# Work function and density of states near the Fermi level of films with (100) faces from calculation

We calculated the work function and density of states near the Fermi level of 18 films with (100) faces with PBEsol, using SIESTA, and collect the results in the table below. Prior to these calculations, the crystal structures were relaxed with PBE.

```json
[
  {"crystal": "Mg4ZnPd(100)", "crystal structure": "C2/m", "film": "20.1 Å", "work function (eV)": 2.547, "DOS within 0.2 eV of the Fermi level (states/eV per atom)": 0.3},
  {"crystal": "Ta3NbWC5(100)", "crystal structure": "–", "film": "9 Å, W at the surface", "work function (eV)": 4.493, "DOS within 0.2 eV of the Fermi level (states/eV per atom)": 0.4},
  {"crystal": "HfTiSi2Ge2(100)", "crystal structure": "C2", "film": "8.8 Å", "work function (eV)": 3.984, "DOS within 0.2 eV of the Fermi level (states/eV per atom)": 0.5},
  {"crystal": "ZrSi(100)", "crystal structure": "Pnma", "film": "14.0 Å", "work function (eV)": 2.304, "DOS within 0.2 eV of the Fermi level (states/eV per atom)": 0.5},
  {"crystal": "Ta2Al3Ga3(100)", "crystal structure": "–", "film": "8 Å, Ga at the surface", "work function (eV)": 4.316, "DOS within 0.2 eV of the Fermi level (states/eV per atom)": 0.6},
  {"crystal": "PdSe2(100)", "crystal structure": "Pbca", "film": "15.8 Å", "work function (eV)": 5.058, "DOS within 0.2 eV of the Fermi level (states/eV per atom)": 0.6},
  {"crystal": "Nb2CN(100)", "crystal structure": "Imm2", "film": "9.0 Å", "work function (eV)": 3.607, "DOS within 0.2 eV of the Fermi level (states/eV per atom)": 0.6},
  {"crystal": "ZrNiGe2(100)", "crystal structure": "Pmn2_1", "film": "3.9 Å", "work function (eV)": 4.361, "DOS within 0.2 eV of the Fermi level (states/eV per atom)": 0.6},
  {"crystal": "TiNb3N4(100)", "crystal structure": "Imm2", "film": "5.9 Å", "work function (eV)": 3.609, "DOS within 0.2 eV of the Fermi level (states/eV per atom)": 0.6},
  {"crystal": "WMoSi4(100)", "crystal structure": "Cmmm", "film": "6.8 Å", "work function (eV)": 4.240, "DOS within 0.2 eV of the Fermi level (states/eV per atom)": 0.6},
  {"crystal": "Ta2WMo2(100)", "crystal structure": "C2/m", "film": "19.6 Å", "work function (eV)": 3.665, "DOS within 0.2 eV of the Fermi level (states/eV per atom)": 0.7},
  {"crystal": "TiNbSi2(100)", "crystal structure": "Immm", "film": "7.1 Å", "work function (eV)": 3.760, "DOS within 0.2 eV of the Fermi level (states/eV per atom)": 0.7},
  {"crystal": "VReSi4(100)", "crystal structure": "C2/m", "film": "7.7 Å", "work function (eV)": 4.433, "DOS within 0.2 eV of the Fermi level (states/eV per atom)": 0.7},
  {"crystal": "TaNi3(100)", "crystal structure": "Pmmn", "film": "8.5 Å", "work function (eV)": 4.723, "DOS within 0.2 eV of the Fermi level (states/eV per atom)": 0.7},
  {"crystal": "MnGaGe(100)", "crystal structure": "P4/nmm", "film": "5.9 Å", "work function (eV)": 4.517, "DOS within 0.2 eV of the Fermi level (states/eV per atom)": 0.7},
  {"crystal": "TiAu3(100)", "crystal structure": "I4/mmm", "film": "6.4 Å", "work function (eV)": 4.846, "DOS within 0.2 eV of the Fermi level (states/eV per atom)": 0.8},
  {"crystal": "TaWN2(100)", "crystal structure": "Imm2", "film": "4.4 Å", "work function (eV)": 3.873, "DOS within 0.2 eV of the Fermi level (states/eV per atom)": 0.9},
  {"crystal": "Ti2Ta3W5(100)", "crystal structure": "–", "film": "8 Å, Ti at the surface", "work function (eV)": 3.050, "DOS within 0.2 eV of the Fermi level (states/eV per atom)": 1.3}
]
```

Among the crystals considered, PdSe2(100) has the largest work function (5.058 eV), whereas ZrSi(100) has the smallest work function (2.304 eV). We find no evident connection between the density of states near the Fermi level and the work function for this set of crystals.